The table lists the calculated band gaps of 7 crystals of space group R3m that contain phosphorus, obtained with TPSS in VASP. Structural relaxation was carried out beforehand with r2SCAN. Mean atomic masses are taken from the formulas, not from the calculations.

| crystal | mean atomic mass (u) | band gap (eV) |
|---|---|---|
| Y2HgP2Br2 | 86 | 0.00 |
| Y2CdP2Br2 | 73 | 0.51 |
| Ga7Sb3P4 | 70 | 0.00 |
| Y2ZnP2Br2 | 66 | 0.23 |
| Ga2AsP | 61 | 1.15 |
| Al7Sb3P4 | 48 | 0.28 |
| Al2AsP | 40 | 1.45 |

Where the band gap is larger, the mean atomic mass is mostly lower. Against this tendency, Y2CdP2Br2 has a larger band gap than Y2ZnP2Br2 (0.51 eV and 0.23 eV) and still a higher mean atomic mass (73 u and 66 u).